This table covers 10 point defects in crystals that contain boron. Its columns give the maximum shift of a host atom, outward shift of the neighbours and density of states near the Fermi level, computed with PBEsol using the unnamed plane-wave code.

```
crystal  crystal structure                                                    defect  max. shift of a host atom (Å)  mean outward shift of neighbours (Å)  DOS within 0.4 eV of the Fermi level (states/eV per atom)
FeNiB                 Ima2                               B vacancy, cell of 23 atoms                           0.05                                −0.010                                                       0.83
FeNiB2                Amm2                              Fe vacancy, cell of 23 atoms                           0.09                                −0.001                                                       0.44
ThRu2B2               Fddd                               B vacancy, cell of 29 atoms                           0.33                                −0.184                                                       0.42
Nb6BC3                Amm2  B-on-C antisite (next to 1 C and 8 Nb), cell of 30 atoms                           0.31                                −0.008                                                       0.39
ThTiB4                Cmmm                 B vacancy (site 1 of 3), cell of 23 atoms                           0.25                                 0.206                                                       0.39
Ta2BP                 R-3m                              Ta vacancy, cell of 27 atoms                           0.09                                −0.003                                                       0.38
TiNbB4              P6/mmm                               B vacancy, cell of 53 atoms                           0.05                                 0.010                                                       0.22
Hf4BN3               Pm-3m                Hf vacancy (next to 6 N), cell of 31 atoms                           0.11                                 0.108                                                       0.20
ThB6                 Pm-3m                               B vacancy, cell of 27 atoms                           0.09                                −0.073                                                       0.19
MgAl3B8               Pmmm                Al vacancy (site 2 of 2), cell of 47 atoms                           0.10                                 0.009                                                       0.11
```

Does the outward shift of the neighbours follow the maximum shift of a host atom? In this table, not in any clear way. 3 of the crystals contain thorium. Their average maximum shift of a host atom comes to 0.22 Å. The other crystals average 0.11 Å.